# Hydrogen interstitials in crystals that contain silicon compared by maximum shift of a host atom and defect formation energy

The table covers 10 hydrogen interstitials in crystals that contain silicon. Each row gives maximum shift of a host atom and defect formation energy as calculated with PBEsol, using GPAW 26.7.0.

| crystal | crystal structure | defect | max. shift of a host atom (Å) | defect formation energy (eV) |
|---|---|---|---|---|
| SiC | wurtzite | H interstitial, cell of 49 atoms | 0.029 | 2.6 |
| SiO2 | P4_12_12 | H interstitial, cell of 25 atoms | 0.045 | 2.4 |
| ZrSi | Cmcm | H interstitial, cell of 25 atoms | 0.056 | 0.0 |
| Co4Si3Ge | R3 | H interstitial, cell of 33 atoms | 0.080 | 0.6 |
| CaSi2 | R-3m | H interstitial, cell of 25 atoms | 0.166 | 0.2 |
| Si3Ge3N8 | R3 | H interstitial, cell of 29 atoms | 0.193 | 2.2 |
| TaSiC2 | R3m | H interstitial, cell of 29 atoms | 0.262 | 0.1 |
| Si13Ge3 | Cm | H interstitial, cell of 33 atoms | 0.532 | 1.3 |
| Si7GeSn4 | Pm | H interstitial, cell of 25 atoms | 0.540 | 1.0 |
| Si3Ge13 | Cm | H interstitial, cell of 33 atoms | 0.668 | 1.0 |

The defect formation energy ranges from 0.0 eV for the H interstitial in ZrSi up to 2.6 eV for the H interstitial in SiC. I see no clear relation between the defect formation energy and the maximum shift of a host atom in this table. The defects are neutral, and their energies refer to atoms exchanged with the pure elements.